Using UPET at the PET-MAD-S 1.6+D3(BJ) level, we have calculated the distance to the site's neighbours, change in volume per atom and substitution energy of 9 bromine-doped crystals. The results are collected in the table below.

| crystal | crystal structure | defect | mean distance to neighbours (Å) | change in volume (%) | substitution energy (eV) |
|---|---|---|---|---|---|
| GaTlTeSe | R3m | Br-doped, cell of 28 atoms | 2.703 | 0.60 | -0.01 |
| SiS2 | CdI2 type | Br-doped, cell of 54 atoms | 2.629 | 1.13 | 0.00 |
| WMoS4 | P-3m1 | Br-doped, cell of 48 atoms | 2.593 | 0.48 | 1.10 |
| Sb2Te2Se | P-1 | Br-doped, cell of 30 atoms | 3.183 | 1.51 | -0.29 |
| SnSe2 | CdI2 type | Br-doped, cell of 27 atoms | 2.917 | 1.10 | -0.92 |
| Mo2TeSe3 | P3m1 | Br-doped, −3% biaxial strain in the (0001) plane, cell of 24 atoms | 2.578 | 0.29 | 0.60 |
| ZrSeS | C2/m | Br-doped, cell of 36 atoms | 2.840 | 1.03 | -0.41 |
| WMo3S8 | Pmm2 | Br-doped, cell of 24 atoms | 2.594 | 0.83 | 1.00 |
| MoSeS | R3m | Br-doped, −3% biaxial strain in the (0001) plane, cell of 36 atoms | 2.569 | 0.91 | 1.02 |

- On the whole, the data show an inverse tendency, with a smaller distance to the site's neighbours mostly found alongside a higher substitution energy.
- Comparing Br-doped WMoS4 with Br-doped Mo2TeSe3 illustrates a departure from the trend. With a substitution energy of 1.10 eV against 0.60 eV, Br-doped WMoS4 might be expected to follow the pattern, yet its distance to the site's neighbours of 2.593 Å is larger than the 2.578 Å found for Br-doped Mo2TeSe3.
- Among the 4 crystals that contain molybdenum, the mean substitution energy is 0.93 eV. The remaining crystals have a mean of -0.33 eV.